The table lists density of states near the Fermi level and maximum atomic spin moment for 7 films that contain iron, calculated with r2SCAN+rVV10 in the unnamed code. The crystal structures were relaxed beforehand with PBEsol.

| crystal | crystal structure | film | DOS within 0.2 eV of the Fermi level (states/eV per atom) | max. spin moment of an atom (μB) |
|---|---|---|---|---|
| LaFeSi(100) | P4/nmm | 6.1 Å | 0.530 | 2.0 |
| GaFe3(111) | Cu3Au type | 4.2 Å | 0.815 | 2.8 |
| FeMoSi2(100) | P2_1 | 9.3 Å | 0.561 | 2.2 |
| FeNi2(110) | I4/mmm | 7.0 Å | 0.872 | 3.2 |
| FeNi(110) | P4/mmm | 8.7 Å | 0.725 | 3.2 |
| ThFe2SiC(100) | Cmcm | 5.8 Å | 0.749 | 1.7 |
| Fe2O3(0001) | R-3c | 6.6 Å | 0.547 | 3.2 |

Of all entries, FeNi2(110) has the highest density of states near the Fermi level, 0.872 states/eV per atom, and LaFeSi(100) the lowest, 0.530 states/eV per atom. Sorting the entries by maximum atomic spin moment does not produce any recognizable order in density of states near the Fermi level.